Calculated electron mean free paths at 300 K of crystals of two elements

For 7 crystals of two elements I have computed the electron mean free paths at 300 K with r2SCAN, using the unnamed code. The results are collected in the table below. Note that only the mean atomic mass is not calculated here: it is determined by the formula.

| crystal | structure | electron mean free path at 300 K (nm) | mean atomic mass (u) |
|---|---|---|---|
| Al7Cu | Cmmm | 15 | 32 |
| Al5Cu | C2/m | 14 | 33 |
| Al5Ag | C2/m | 13 | 40 |
| RhIr | R-3m | 7 | 148 |
| Ti5Cu3 | P4/mmm | 5 | 54 |
| TiAl | Pmma | 5 | 37 |
| Ta3Pd | Pm-3n | 2 | 162 |

The electron mean free path at 300 K ranges from 2 nm for Ta3Pd to 15 nm for Al7Cu. There is a tendency, though not a strict one, for the electron mean free path at 300 K to decrease as the mean atomic mass increases. A counterexample: RhIr (mean atomic mass 148 u, electron mean free path at 300 K 7 nm) and TiAl (mean atomic mass 37 u, electron mean free path at 300 K 5 nm). The mean atomic mass of RhIr is higher, yet its electron mean free path at 300 K is longer. Averaged over the 4 crystals that contain aluminium, the electron mean free path at 300 K is 12 nm. For the remaining crystals the mean is 5 nm.